The table lists the density, band gap and volume per atom of 9 crystals of space group P-42_1m, calculated with r2SCAN in VASP 6.6.1. Unlike the other columns, the mean atomic mass is not calculated but taken from the formula.

\begin{tabular}{lrrrr}
\hline
crystal & mean atomic mass (u) & density (g/cm³) & band gap (eV) & volume per atom (Å³) \\
\hline
YAgTe2 & 113.0 & 6.268 & 1.12 & 29.933 \\
WSe3 & 105.2 & 4.456 & 0.64 & 39.198 \\
Cu3Se2 & 69.7 & 6.671 & 0.00 & 17.353 \\
Ta2CuO6 & 57.9 & 8.391 & 0.56 & 11.466 \\
HfVO4 & 48.9 & 7.341 & 0.00 & 11.062 \\
GeSnO4 & 42.6 & 6.604 & 1.78 & 10.701 \\
Sr2CdSi2O7 & 38.0 & 4.235 & 4.02 & 14.894 \\
Na2SrSiS4 & 36.2 & 2.181 & 3.42 & 27.589 \\
SnSiO4 & 35.1 & 5.926 & 2.86 & 9.845 \\
\hline
\end{tabular}

In general, the band gap is smaller where the density is higher. Compared with WSe3, GeSnO4 goes against the tendency. Its density is higher (6.604 g/cm³ against 4.456 g/cm³), but its band gap is larger (1.78 eV against 0.64 eV). With a density of 6.671 g/cm³, Cu3Se2 is close to GeSnO4 at 6.604 g/cm³. The band gap of Cu3Se2, 0.00 eV, differs clearly from the 1.78 eV of GeSnO4. The highest density in the table belongs to Ta2CuO6, at 8.391 g/cm³, and the lowest to Na2SrSiS4, at 2.181 g/cm³.